Numerical results for crystals of three elements: density, volume per atom, effective electron mass and band gap

The following table holds the density, volume per atom, effective electron mass and band gap of 7 crystals of three elements. The values come from calculations in SIESTA 5.4.2 with vdW-DF-C09.

| crystal | structure | density (g/cm³) | volume per atom (Å³) | electron mass (mₑ) | band gap (eV) |
|---|---|---|---|---|---|
| Li2SnTe3 | Imm2 | 4.410 | 32.342 | 0.25 | 0.3 |
| Si4SnC5 | I-4m2 | 4.175 | 11.579 | 0.29 | 1.1 |
| GaBP2 | P3m1 | 3.695 | 16.006 | 0.31 | 0.3 |
| LiBiS2 | Amm2 | 5.191 | 22.396 | 0.47 | 0.6 |
| CaSiF6 | Fm-3m | 2.478 | 15.258 | 0.57 | 7.4 |
| BiSCl | Pnma | 6.152 | 24.876 | 0.99 | 1.6 |
| ScTaO4 | Pc | 7.511 | 10.682 | 1.34 | 3.1 |

As a tendency, the crystals with the larger band gaps also have the larger effective electron masses. Compared with GaBP2, Si4SnC5 has a larger band gap (1.1 eV against 0.3 eV) but an effective electron mass that is smaller (0.29 mₑ against 0.31 mₑ). This pair runs against the tendency. ScTaO4 shows the largest effective electron mass in the table, 1.34 mₑ. The smallest effective electron mass, 0.25 mₑ, belongs to Li2SnTe3.